## Crystals of space group P6_3/mcm that contain bismuth compared by volume per atom, net spin moment per atom and lattice parameter c

Listed are 6 crystals of space group P6_3/mcm that contain bismuth together with their volume per atom, net spin moment per atom and lattice parameter c. The values were calculated in VASP 6.6.1 with PBE+U.

| crystal | volume per atom (Å³) | net moment per atom (μB) | c (Å) |
|---|---|---|---|
| Gd3Hf2AuBi3 | 26.0 | 2.47 | 6.22 |
| Gd3MnPb3Bi2 | 27.8 | 2.03 | 6.39 |
| Gd3ZrBi5 | 29.0 | 0.79 | 6.52 |
| Eu3ZrBi3Sb2 | 30.6 | 0.78 | 6.54 |
| Gd5NiBi3 | 27.9 | 4.25 | 6.57 |
| Eu3Y2Bi3 | 33.5 | 2.92 | 6.85 |

Taken as a whole, the data suggest that a larger lattice parameter c is usually accompanied by a larger volume per atom. Gd5NiBi3 and Gd3ZrBi5 illustrate that the relation is not strict: Gd5NiBi3 has the larger lattice parameter c of the two (6.57 Å against 6.52 Å), yet the smaller volume per atom (27.9 Å³ against 29.0 Å³).